**Sodium-doped crystals that contain sulfur compared by maximum gap near the Fermi level and substitution energy**

The table covers 6 sodium-doped crystals that contain sulfur. Each row gives maximum gap near the Fermi level and substitution energy as calculated with r2SCAN, using the unnamed code.

```
crystal     crystal structure                      defect  max. gap near the Fermi level (eV)  substitution energy (eV)
SnPb5Te4S2                 Pm  Na-doped, cell of 24 atoms                               0.715                    -0.663
Cu2ZnSnS4                 I-4  Na-doped, cell of 32 atoms                               0.549                    -1.116
Ag3SO4F                 P-43m  Na-doped, cell of 36 atoms                               1.335                    -3.470
ZnS                  wurtzite  Na-doped, cell of 36 atoms                               2.733                     1.363
CdSbS2Br                 C2/m  Na-doped, cell of 30 atoms                               1.889                     0.147
MgIn2S4                spinel  Na-doped, cell of 28 atoms                               2.247                     2.383
```

Na-doped MgIn2S4 has the highest substitution energy in the table, 2.383 eV, and Na-doped Ag3SO4F the lowest, -3.470 eV. The maximum gap near the Fermi level and the substitution energy mostly go together. A larger maximum gap near the Fermi level usually comes with a higher substitution energy. Against this tendency, Na-doped Ag3SO4F has a larger maximum gap near the Fermi level than Na-doped SnPb5Te4S2 (1.335 eV against 0.715 eV) and yet a lower substitution energy (-3.470 eV against -0.663 eV). These are neutral defects, and the energies count atoms as exchanged with the pure elements.